Here we list formation energy and band gap for 11 crystals of space group Cm that contain bromine. The calculations used PBEsol and were run in VASP. Unlike the other values, the mean atomic mass does not come from the calculations. It is fixed by the formula.

| crystal | formation energy (eV/atom) | band gap (eV) | mean atomic mass (u) |
|---|---|---|---|
| Ca2Si2P3Br3 | -0.723 | 0.000 | 46.90 |
| Na4Sb3Br3 | -0.792 | 0.000 | 69.70 |
| Ge4Sb2IBr | -0.040 | 0.000 | 92.61 |
| Bi2Sb2P3Br3 | -0.014 | 0.000 | 99.41 |
| SnPBr | -0.196 | 0.316 | 76.53 |
| Sn4P4I3Br | -0.107 | 0.332 | 88.28 |
| Sn2P2IBr | -0.133 | 0.353 | 84.36 |
| Tl2Ge2I3Br3 | -0.664 | 0.554 | 117.44 |
| K2Ge2I3Br3 | -1.043 | 0.591 | 84.39 |
| Cs2Ge2Br3Cl3 | -1.327 | 0.745 | 75.71 |
| Ca4I5Br3 | -1.929 | 3.458 | 86.21 |

As a rule of thumb, a higher formation energy comes with a smaller band gap in this table. Some crystals do not follow it. One exception is Sn2P2IBr. It has a higher formation energy than Na4Sb3Br3 (-0.133 eV/atom against -0.792 eV/atom), but its band gap is larger (0.353 eV against 0.000 eV).